### Distance to the site's neighbours and change in volume per atom for aluminium-doped crystals that contain oxygen

Set: 12 aluminium-doped crystals that contain oxygen. Quantities: distance to the site's neighbours and change in volume per atom. Source: PBE calculations in the unnamed code.

| crystal | crystal structure | defect | mean distance to neighbours (Å) | change in volume (%) |
|---|---|---|---|---|
| MgZnO2 | P-4m2 | Al-doped, cell of 32 atoms | 1.814 | 0.08 |
| Si3GeO8 | Cmmm | Al-doped, cell of 48 atoms | 1.887 | -0.35 |
| In4SiGe3O14 | R-3m | Al-doped, cell of 44 atoms | 1.924 | -0.09 |
| Y2Ge2O7 | Fd-3m | Al-doped, cell of 44 atoms | 1.941 | -0.04 |
| ZrTi2Pb3O9 | Cmm2 | Al-doped, cell of 30 atoms | 1.802 | -1.15 |
| MgZn3O4 | Cm | Al-doped, cell of 32 atoms | 1.820 | -0.06 |
| ZnCuO2 | P-4m2 | Al-doped, cell of 32 atoms | 1.795 | -0.69 |
| Na2CO3 | C2/m | Al-doped, cell of 48 atoms | 1.689 | 5.60 |
| Li2GeO3 | Cmc2_1 | Al-doped, cell of 36 atoms | 1.776 | -0.36 |
| Ti2CoNiO6 | R3 | Al-doped, cell of 40 atoms | 1.962 | -1.01 |
| Mg3ZnO4 | P2/m | Al-doped, cell of 32 atoms | 1.984 | 0.90 |
| SiO2 | C2 | Al-doped, cell of 24 atoms | 1.756 | 3.18 |

The change in volume per atom spans from -1.15 % for Al-doped ZrTi2Pb3O9 to 5.60 % for Al-doped Na2CO3. In this set, the distance to the site's neighbours does not follow the change in volume per atom.